The following table gives the calculated change in volume per atom and distance to the site's neighbours for each of 18 point defects in crystals that contain silicon. All values were obtained with PBE in the unnamed code.

```
crystal     crystal structure                      defect  change in volume (%)  mean distance to neighbours (Å)
SiSn3C4                 P-43m   P-doped, cell of 32 atoms                  -3.0                           1.8679
Si4GeSnC4                  Cm  Al-doped, cell of 30 atoms                   1.0                           2.0326
Si4GeSnC2                  Pm  Sb-doped, cell of 32 atoms                   1.9                           2.3033
Si2GeSnC2                P3m1                      25% Ga                  -0.3                           2.3150
Si2Ge                      Cm                     6.25% P                  -0.7                           2.3990
CoSi                CsCl type  Ni-doped, cell of 32 atoms                   0.2                           2.4154
LaNi2SiSn                I4mm  As-doped, cell of 25 atoms                   0.5                           2.4447
SiGe                       P1  Al-doped, cell of 48 atoms                   0.5                           2.4537
Co2NiSi6               I4/mmm  Pt-doped, cell of 45 atoms                   1.5                           2.4734
Si3Ge10Sn3               Imm2  Mn-doped, cell of 32 atoms                  -1.6                           2.4762
TiCoNiSi6                P3m1                    4.17% Ga                   0.8                           2.5765
Si6GeSn                 P-42m  In-doped, cell of 32 atoms                   1.4                           2.5821
Zr2HfTiSi4                 Pm   W-doped, cell of 32 atoms                  -1.6                           2.6627
HfTiSi4                  C2/m                    4.17% Al                   0.4                           2.6978
Ru2SiGe                  P2_1  Mn-doped, cell of 32 atoms                  -0.5                           2.7302
WMoSi2Ge2                Amm2                      25% Hf                   2.1                           2.7429
TiSi                     Cmmm                    12.5% Ge                   1.4                           2.7904
LuMnCoSi2               I-4m2  Ti-doped, cell of 25 atoms                  -2.0                           3.0241
```

The distance to the site's neighbours ranges from 1.8679 Å for P-doped SiSn3C4 to 3.0241 Å for Ti-doped LuMnCoSi2. No consistent connection between the change in volume per atom and the distance to the site's neighbours can be discerned in these data. If we separate the 4 crystals that contain carbon from the rest, we find a mean distance to the site's neighbours of 2.1297 Å for them and of 2.6049 Å for the others.